# Results for crystals that contain cobalt: maximum atomic spin moment and density of states near the Fermi level

We calculated maximum atomic spin moment and density of states near the Fermi level for 9 crystals that contain cobalt with PBE in CP2K, and the results are collected in the table below. The geometries were taken as relaxed with PBEsol, a different method from the one used for these results. The mean atomic mass in the table is not a calculated result. It follows directly from the formula.

```json
[
  {"crystal": "Co2Cu3", "structure": "Immm", "mean atomic mass (u)": 61.70, "max. spin moment of an atom (μB)": 1.636, "DOS within 0.2 eV of the Fermi level (states/eV per atom)": 1.018},
  {"crystal": "Fe2CoRh", "structure": "Cmmm", "mean atomic mass (u)": 68.38, "max. spin moment of an atom (μB)": 3.007, "DOS within 0.2 eV of the Fermi level (states/eV per atom)": 0.841},
  {"crystal": "Co2CuPt", "structure": "Pmmm", "mean atomic mass (u)": 94.12, "max. spin moment of an atom (μB)": 1.747, "DOS within 0.2 eV of the Fermi level (states/eV per atom)": 1.027},
  {"crystal": "Fe4Co3Rh", "structure": "P4/mmm", "mean atomic mass (u)": 62.89, "max. spin moment of an atom (μB)": 2.858, "DOS within 0.2 eV of the Fermi level (states/eV per atom)": 0.748},
  {"crystal": "Co2Ru", "structure": "P-3m1", "mean atomic mass (u)": 72.98, "max. spin moment of an atom (μB)": 1.518, "DOS within 0.2 eV of the Fermi level (states/eV per atom)": 1.392},
  {"crystal": "FeCo3Si4", "structure": "R3", "mean atomic mass (u)": 43.12, "max. spin moment of an atom (μB)": 0.426, "DOS within 0.2 eV of the Fermi level (states/eV per atom)": 0.575},
  {"crystal": "CoRu7", "structure": "Im-3m", "mean atomic mass (u)": 95.80, "max. spin moment of an atom (μB)": 0.000, "DOS within 0.2 eV of the Fermi level (states/eV per atom)": 2.200},
  {"crystal": "SrCo2P2", "structure": "I4/mmm", "mean atomic mass (u)": 53.49, "max. spin moment of an atom (μB)": 0.356, "DOS within 0.2 eV of the Fermi level (states/eV per atom)": 0.653},
  {"crystal": "TaCo4Ir2W", "structure": "Amm2", "mean atomic mass (u)": 123.12, "max. spin moment of an atom (μB)": 0.679, "DOS within 0.2 eV of the Fermi level (states/eV per atom)": 0.653}
]
```

Knowing the maximum atomic spin moment of a crystal here tells you little about its density of states near the Fermi level. The maximum atomic spin moment is largest for Fe2CoRh, at 3.007 μB, and smallest for CoRu7, at 0.000 μB. Averaged over the 3 crystals that contain iron, the maximum atomic spin moment is 2.097 μB. The others average 0.989 μB.